# Mean nearest-neighbour distances of crystals that contain phosphorus

Here are 9 crystals that contain phosphorus. We calculated their mean nearest-neighbour distances with LDA, using VASP 6.6.1. One column doesn't come from the calculations: the mean atomic mass. You get that from the formula.

```
crystal,structure,mean nearest-neighbour distance (Å),mean atomic mass (u)
MnCuP,Pnma,2.21,50
B4Sb2AsP,R3m,2.06,49
B6P,R-3m,1.75,14
B4PN3,P3m1,1.60,15
AlIn2AsP2,P-3m1,2.64,66
AlIn3P4,P3m1,2.46,62
Ga4PN3,P-43m,2.01,44
Al3Ga3P4N2,Cm,2.09,37
Al2In8SbAs3P6,Pm,2.51,75
```

The mean nearest-neighbour distance runs from 1.60 Å for B4PN3 up to 2.64 Å for AlIn2AsP2. Put the mean nearest-neighbour distance next to the mean atomic mass. Mostly, when one goes up, so does the other. The trend isn't perfect. Compare B6P with B4PN3. Mean nearest-neighbour distance: 1.75 Å and 1.60 Å. Mean atomic mass: 14 u and 15 u. So B6P has the larger mean nearest-neighbour distance, but its mean atomic mass is lower.